# Results: density and mean nearest-neighbour distance of crystals of three elements

For 12 crystals of three elements, the density and mean nearest-neighbour distance were computed with PET-OMat-S using UPET, and the results are collected in the following table.

| crystal | structure | density (g/cm³) | mean nearest-neighbour distance (Å) |
|---|---|---|---|
| HfTa2N3 | P2/m | 14.56 | 2.2108 |
| MnCuPt | P3m1 | 12.31 | 2.6111 |
| ScWC2 | P6_3/mmc | 9.38 | 2.2104 |
| In2Ni3Sb2 | C2/m | 8.45 | 2.6193 |
| TiFe2Sn | Heusler | 8.37 | 2.6171 |
| PbZrO3 | I4/mcm | 7.97 | 2.2224 |
| LuAl6Cu6 | Immm | 6.37 | 2.5827 |
| TiMoSi4 | P2/c | 5.13 | 2.5173 |
| TaSi5C6 | P3m1 | 4.90 | 1.9179 |
| Ti2Si3Ge | C2 | 4.77 | 2.5666 |
| Si2GeC | P6_3mc | 3.81 | 2.0496 |
| Rb2TaCl6 | Fm-3m | 3.42 | 2.6952 |

No tendency linking the mean nearest-neighbour distance to the density could be identified from these data. The smallest mean nearest-neighbour distance was calculated for TaSi5C6, 1.9179 Å, whereas Rb2TaCl6 reaches the largest mean nearest-neighbour distance in the set, 2.6952 Å.